Values of electron affinity and minimum direct gap are given for 10 films that contain indium. All were obtained from revPBE+D3(BJ) calculations performed with CP2K. The structures used here had been relaxed previously with a separate method, PBE.

```json
[
  {"crystal": "GaInAsN(11-20)", "crystal structure": "P3m1", "film": "5.6 Å", "electron affinity (eV)": 4.4, "minimum direct gap (eV)": 0.726},
  {"crystal": "InN(11-20)", "crystal structure": "wurtzite", "film": "7.1 Å", "electron affinity (eV)": 4.7, "minimum direct gap (eV)": 0.663},
  {"crystal": "InAs(110)", "crystal structure": "zinc blende", "film": "10.9 Å", "electron affinity (eV)": 4.2, "minimum direct gap (eV)": 0.642},
  {"crystal": "AlGaInP3(010)", "crystal structure": "Cm", "film": "8.0 Å", "electron affinity (eV)": 4.0, "minimum direct gap (eV)": 1.686},
  {"crystal": "GaInO3(100)", "crystal structure": "C2/m", "film": "12.9 Å", "electron affinity (eV)": 4.9, "minimum direct gap (eV)": 1.717},
  {"crystal": "In5AsP4(100)", "crystal structure": "I-4m2", "film": "6.4 Å", "electron affinity (eV)": 4.4, "minimum direct gap (eV)": 1.113},
  {"crystal": "InAlN2(11-20)", "crystal structure": "P3m1", "film": "8.3 Å", "electron affinity (eV)": 4.2, "minimum direct gap (eV)": 1.015},
  {"crystal": "GaIn4Sb3As2(11-20)", "crystal structure": "R3m", "film": "6.8 Å", "electron affinity (eV)": 4.2, "minimum direct gap (eV)": 0.672},
  {"crystal": "Al2GaIn2P5(11-20)", "crystal structure": "R3m", "film": "6.0 Å", "electron affinity (eV)": 4.8, "minimum direct gap (eV)": 0.723},
  {"crystal": "InBP2(11-20)", "crystal structure": "R3m", "film": "7.4 Å", "electron affinity (eV)": 4.3, "minimum direct gap (eV)": 0.825}
]
```

The electron affinity is largest for GaInO3(100), at 4.9 eV, and smallest for AlGaInP3(010), at 4.0 eV. In this table the minimum direct gap and the electron affinity show no clear relation. AlGaInP3(010) and GaInO3(100) have nearly the same minimum direct gap (1.686 eV and 1.717 eV) but clearly different values of electron affinity (4.0 eV and 4.9 eV).